The band gap and volume per atom of crystals of space group I-4

The table below lists the band gap and volume per atom of 7 crystals of space group I-4, as calculated with vdW-DF-C09 in SIESTA. Note the difference in kind: the mean atomic mass comes from the formula, not from the calculations.

| crystal | band gap (eV) | volume per atom (Å³) | mean atomic mass (u) |
|---|---|---|---|
| GaIn4As5 | 0.000 | 27.67 | 90.4 |
| GaIn4N5 | 0.000 | 14.96 | 59.9 |
| GaIn4Sb5 | 0.000 | 34.04 | 113.8 |
| AlGaCu2Se4 | 0.579 | 22.15 | 67.5 |
| GaInTe5 | 0.703 | 32.15 | 117.5 |
| GaIn4P5 | 0.718 | 24.88 | 68.4 |
| LiIn2AgTe4 | 0.811 | 33.40 | 106.9 |

Crystals with a larger volume per atom mostly have a higher mean atomic mass as well. An exception is GaIn4Sb5: its volume per atom is larger than that of GaInTe5 (34.04 Å³ against 32.15 Å³), yet its mean atomic mass is lower (113.8 u against 117.5 u).